PBE calculations in CP2K 2026.2 supplied the net spin moment per atom and density of states near the Fermi level of the 8 crystals of four elements in the following table. Structural relaxation preceded these calculations and was done with PBE+D3(BJ). Mean atomic masses were obtained from the formulae rather than computed.

```
crystal	structure	net moment per atom (μB)	DOS within 0.2 eV of the Fermi level (states/eV per atom)	mean atomic mass (u)
HfTaVSe6	R3	0.20	0.4	98
VReTeSe3	P3m1	0.19	0.6	100
VMoTe2S2	P-6m2	0.08	0.6	78
ReWTeS3	P3m1	0.06	0.4	99
ReMoSe3S	P3m1	0.03	0.6	92
TaReTeSe3	P3m1	0.00	0.9	122
VSbAs2I2	P-6m2	0.00	0.8	96
TaReSe2S2	P3m1	0.00	0.8	98
```

The density of states near the Fermi level and the net spin moment per atom broadly run against each other: crystals whose density of states near the Fermi level is higher mostly have a smaller net spin moment per atom. The tendency fails for VReTeSe3 relative to ReWTeS3: the density of states near the Fermi level is higher for VReTeSe3 (0.6 states/eV per atom, as against 0.4 states/eV per atom), whereas the net spin moment per atom is larger (0.19 μB, as against 0.06 μB).